This table contains 10 crystals of space group Pm. Their volume per atom and formation energy were computed with LDA in CP2K. The column of mean atomic mass is taken from the formulae and does not depend on the calculations.

| crystal | volume per atom (Å³) | formation energy (eV/atom) | mean atomic mass (u) |
|---|---|---|---|
| TiMoS4 | 16.872 | -1.1948 | 45.3 |
| In6As4PN | 24.685 | -0.1342 | 86.1 |
| Ti5NiSiPbB | 14.346 | -0.4601 | 60.5 |
| Al3GaSb2AsP | 24.427 | -0.3119 | 62.5 |
| Ga6As4PN | 19.632 | -0.3068 | 63.6 |
| Cd4Te3Se | 31.987 | -0.3979 | 113.9 |
| Sc3AlGa4As8 | 24.166 | -0.4780 | 65.0 |
| GaIn3N4 | 14.185 | -0.3187 | 58.8 |
| Bi2Sb2Te2Se3S | 27.756 | -0.2071 | 118.6 |
| Bi2Sb2Te5Se | 31.396 | -0.1724 | 137.8 |

In most cases, the volume per atom is larger where the mean atomic mass is higher. One departure is seen for Ti5NiSiPbB, whose mean atomic mass of 60.5 u is higher than the 45.3 u of TiMoS4, while its volume per atom of 14.346 Å³ is smaller than the 16.872 Å³ of TiMoS4. Crystals that contain selenium, 3 in number, average 30.380 Å³ in volume per atom, while the remaining crystals average 19.759 Å³. It cannot be concluded from these calculations that all of the crystals can be made. Some exist only on paper.